Table of surface energy and mean nearest-neighbour distance for films with (001) faces

The table below lists 15 films with (001) faces. For each crystal it gives the surface energy and mean nearest-neighbour distance. All values were calculated with PET-MAD-S 1.6 in UPET.

```
crystal,crystal structure,film,surface energy (J/m²),mean nearest-neighbour distance (Å)
CaZnF4(001),I4_1/a,8.2 Å,0.6,1.974
HfO2(001),P2_1/c,13.2 Å,1.7,2.022
ZnP2(001),P4_32_12,4.6 Å,0.6,2.230
CaF2(001),Pnma,3.5 Å,0.4,2.233
HfC(001),rock salt,6.9 Å,1.9,2.269
Cs2AgF4(001),I4/mmm,7.4 Å,0.1,2.444
Mo(001),bcc,9.4 Å,3.4,2.632
Rh(001),fcc,20.9 Å,2.6,2.665
PbS(001),rock salt,11.8 Å,0.2,2.704
Zn2Al3(001),Immm,7.1 Å,1.0,2.738
Ti6Al5Ga(001),C2/m,5.9 Å,1.9,2.757
Ta(001),bcc,6.6 Å,3.0,2.763
CdSb4(001),P2_1/c,13.6 Å,0.4,2.833
PbSe(001),rock salt,18.5 Å,0.2,2.868
BaCl2(001),Pnma,9.4 Å,0.3,3.055
```

The mean nearest-neighbour distance is largest for BaCl2(001). Its value is 3.055 Å. The mean nearest-neighbour distance is smallest for CaZnF4(001). Its value is 1.974 Å. The mean nearest-neighbour distance and the surface energy do not follow each other in any clear way. Knowing one does not tell you the other in this table.